For 7 crystals that contain manganese, the following table gives the maximum atomic spin moments as calculated with vdW-DF-cx in VASP. All calculations start from crystal structures relaxed with PBE. We did not calculate the mean atomic mass. It is simply worked out from the chemical formula.

| crystal | structure | mean atomic mass (u) | max. spin moment of an atom (μB) |
|---|---|---|---|
| VMnP2 | P-3m1 | 42.0 | 1.71 |
| Mn3Cr3O8 | R-3m | 32.1 | 4.34 |
| MnSi | P2_13 | 41.5 | 0.99 |
| NbMnP2 | P-3m1 | 52.4 | 1.96 |
| Mn4AsP3 | P-6m2 | 48.4 | 2.28 |
| Mn4Bi3As | P-6m2 | 115.2 | 3.47 |
| Mn4Sb3As | P-6m2 | 82.5 | 3.17 |

Looking down the maximum atomic spin moment column, the largest value belongs to Mn3Cr3O8 (4.34 μB) and the smallest to MnSi (0.99 μB). We looked for a connection between the maximum atomic spin moment and the mean atomic mass in these data, but there is no clear one. If we split the table, the 3 crystals that contain phosphorus come to a mean maximum atomic spin moment of 1.98 μB, against 2.99 μB for all others.